Calculations with AM05+U in VASP 6.6.1 gave the band gaps of 17 crystals that contain oxygen. These values are collected in the table. Unlike the other columns, the mean atomic mass is fixed by the formula. It was not calculated.

| crystal | structure | band gap (eV) | mean atomic mass (u) |
|---|---|---|---|
| TiSi2O6 | C2 | 4.34 | 22.2 |
| SrTi2PbO6 | Pmm2 | 2.28 | 48.7 |
| Sr3PbO4 | Pm-3m | 1.57 | 66.8 |
| ScGaCu2O4 | P-3m1 | 1.35 | 38.2 |
| BaTi2PbO6 | Pmm2 | 2.22 | 53.6 |
| ZrTiPb2O6 | Pmm2 | 2.35 | 64.9 |
| ZnGeO3 | Amm2 | 1.74 | 37.2 |
| Ca2ZrTiO6 | P4/mmm | 2.00 | 31.5 |
| GaCdCuO3 | P3m1 | 0.00 | 48.9 |
| BaSr3O4 | Pm-3m | 2.42 | 58.0 |
| NaCoO2 | R-3m | 2.28 | 28.5 |
| BaSrTiSnO6 | F-43m | 3.07 | 48.8 |
| ZrTiO4 | Cmmm | 2.38 | 33.8 |
| GeO2 | P3_121 | 3.15 | 34.9 |
| BaSrMnSnO6 | P3m1 | 2.09 | 49.5 |
| SrTiO3 | cubic perovskite | 2.15 | 36.7 |
| Sr3CaO4 | Pm-3m | 3.24 | 45.9 |

In band gap, TiSi2O6 leads the table with 4.34 eV. GaCdCuO3 comes last with 0.00 eV. Knowing the mean atomic mass of a crystal in this table says little about its band gap. SrTi2PbO6 and GaCdCuO3 have nearly the same mean atomic mass, 48.7 u and 48.9 u. Their band gap differs clearly, 2.28 eV against 0.00 eV. The calculations cover crystals that may not all be makeable. Some exist only on paper.